# Calculated band gaps of crystals of space group C2

The 10 crystals of space group C2 in the table below were treated with PBE in CP2K, and their calculated band gaps are listed. Prior to these calculations, all structures were relaxed with PBEsol. Mean atomic masses were computed from the chemical formulae and do not depend on the calculations.

\begin{tabular}{lrr}
\hline
crystal & band gap (eV) & mean atomic mass (u) \\
\hline
Si4Ge & 0.57 & 37.0 \\
Si3Pb3N8 & 0.00 & 58.4 \\
LaScHf2O7 & 4.36 & 59.3 \\
Ti2GeO6 & 3.79 & 29.4 \\
HfTi & 0.00 & 113.2 \\
TaNb2CN2 & 0.00 & 67.8 \\
LiAgP2Se6 & 0.56 & 65.1 \\
LiAgP2Te6 & 0.00 & 94.2 \\
TaNb3N4 & 0.34 & 64.5 \\
LiAgP2S6 & 1.11 & 36.9 \\
\hline
\end{tabular}

The series LiAgP2S6 1.11 eV, LiAgP2Se6 0.56 eV, LiAgP2Te6 0.00 eV differs only in one element, taken successively down a group, and the band gap falls monotonically along it. The mean atomic mass broadly decreases as the band gap increases across the table. The comparison of LiAgP2Se6 with Si3Pb3N8 runs counter to this trend. Although LiAgP2Se6 has the larger band gap of the two (0.56 eV against 0.00 eV), its mean atomic mass is higher (65.1 u against 58.4 u).